## Table of distance to the site's neighbours, change in volume per atom and substitution energy for antimony-doped crystals

The table below lists the distance to the site's neighbours, change in volume per atom and substitution energy of 10 antimony-doped crystals, calculated with PET-OMat-S in UPET 0.3.1.

```
crystal	crystal structure	defect	mean distance to neighbours (Å)	change in volume (%)	substitution energy (eV)
Si2SnN4	Pm	Sb-doped, cell of 28 atoms	1.98	2.78	5.738
Si2N2O	Cmc2_1	Sb-doped, cell of 30 atoms	2.06	3.49	6.031
CdSnO3	R32	Sb-doped, cell of 30 atoms	2.07	0.65	0.864
Mg2ZnO3	P-3m1	Sb-doped, cell of 36 atoms	2.33	6.03	2.923
MoN	P6_3mc	Sb-doped, cell of 32 atoms	2.35	2.58	5.263
BeCd3S4	P-43m	Sb-doped, cell of 32 atoms	2.43	2.71	2.667
PtTe	R-3m	Sb-doped, +1% biaxial strain in the (0001) plane, cell of 28 atoms	2.62	-0.44	0.241
In4CuAg3Te8	P-4	Sb-doped, cell of 32 atoms	2.74	-0.23	0.909
SnP	rock salt	Sb-doped, cell of 32 atoms	2.79	0.24	0.252
HgCdTe2	R3m	Sb-doped, cell of 28 atoms	3.02	1.87	0.946
```

As a rule, though not without exception, a crystal with a higher substitution energy also has a larger change in volume per atom. Compare Sb-doped Si2SnN4 and Sb-doped Mg2ZnO3: the substitution energy is 5.738 eV for Sb-doped Si2SnN4 and 2.923 eV for Sb-doped Mg2ZnO3, so Sb-doped Si2SnN4 has the higher substitution energy. Its change in volume per atom, however, is smaller: 2.78 % against 6.03 %. Reading down the change in volume per atom column, the largest value is that of Sb-doped Mg2ZnO3, 6.03 %, and the smallest value is that of Sb-doped PtTe, -0.44 %.

Only neutral defects are considered, and the reference for exchanged atoms is the pure elements.